Crystals of space group Cmmm: density of states near the Fermi level and volume per atom

Calculated values of density of states near the Fermi level and volume per atom for 10 crystals of space group Cmmm follow. Method: PBEsol, program: VASP. Mean atomic mass needs no calculation. The formula fixes it.

| crystal | DOS within 0.2 eV of the Fermi level (states/eV per atom) | mean atomic mass (u) | volume per atom (Å³) |
|---|---|---|---|
| Hf4C3N | 0.17 | 95.5 | 12.000 |
| TaSnS4 | 0.28 | 71.3 | 21.748 |
| ZrGe2O | 0.30 | 63.1 | 16.370 |
| AlAg | 0.27 | 67.4 | 16.518 |
| V5Ru | 0.97 | 59.3 | 12.906 |
| ZnAu3 | 0.29 | 164.1 | 16.362 |
| TiIrO4 | 0.37 | 50.7 | 10.576 |
| AlCu | 0.26 | 45.3 | 13.420 |
| PtIrO4 | 0.66 | 75.2 | 10.764 |
| LaAl2Ni | 0.79 | 62.9 | 19.836 |

Of all entries, TaSnS4 reaches the largest volume per atom (21.748 Å³), while TiIrO4 has the smallest (10.576 Å³). In this set, density of states near the Fermi level shows no clear dependence on volume per atom.